For 6 crystals of the Cu3Au type that contain indium, we calculated the formation energy, density of states near the Fermi level and transverse speed of sound with PBEsol, using GPAW 26.7.0, and collect the results in the following table.

```
crystal  formation energy (eV/atom)  DOS within 0.2 eV of the Fermi level (states/eV per atom)  transverse speed of sound (km/s)
InIr3                        0.1499                                                      1.017                             2.262
MgIn3                       -0.0666                                                      0.381                             1.222
InAg3                       -0.0666                                                      0.289                             1.625
ZrIn3                       -0.2611                                                      0.568                             1.620
Sc3In                       -0.3248                                                      1.778                             2.778
InPt3                       -0.3797                                                      0.741                             2.015
```

- The transverse speed of sound is highest for Sc3In (2.778 km/s) and lowest for MgIn3 (1.222 km/s).
- Looking down the table, one sees that the transverse speed of sound mostly follows the density of states near the Fermi level: crystals with a higher density of states near the Fermi level usually have a higher transverse speed of sound.
- The trend does not hold for MgIn3 and InAg3. Although MgIn3 has the higher density of states near the Fermi level of the two (0.381 states/eV per atom against 0.289 states/eV per atom), its transverse speed of sound is lower than that of InAg3 (1.222 km/s against 1.625 km/s).